Density, density of states near the Fermi level, formation energy and lattice parameter a for crystals of space group I4/mmm

The table below lists the density, density of states near the Fermi level, formation energy and lattice parameter a of 7 crystals of space group I4/mmm, calculated at the r2SCAN+D3(BJ) level with the unnamed plane-wave code.

```
crystal,density (g/cm³),DOS within 0.2 eV of the Fermi level (states/eV per atom),formation energy (eV/atom),a (Å)
V2Ga,7.1,0.83,-0.2561,3.10
V2Al,5.2,0.82,-0.2200,3.09
HfV3N4,8.6,0.81,-1.3306,4.23
V2In,7.7,0.63,-0.0156,3.17
HfMo3N4,10.5,0.62,-0.6326,4.38
Hf4N3,13.7,0.42,-1.6810,4.50
Ca2CuBr2O2,4.4,0.12,-2.2621,3.84
```

There is a general tendency for the density of states near the Fermi level to be higher where the formation energy is higher. Compare V2In with V2Ga: formation energy −0.0156 eV/atom against −0.2561 eV/atom, density of states near the Fermi level 0.63 states/eV per atom against 0.83 states/eV per atom. Here the higher formation energy comes with a lower density of states near the Fermi level, contrary to the tendency. At the top of the range for density of states near the Fermi level is V2Ga, with 0.83 states/eV per atom. At the bottom is Ca2CuBr2O2, with 0.12 states/eV per atom. The series V2Al 0.82 states/eV per atom, V2Ga 0.83 states/eV per atom, V2In 0.63 states/eV per atom moves one element down its group, and the density of states near the Fermi level changes direction along the way.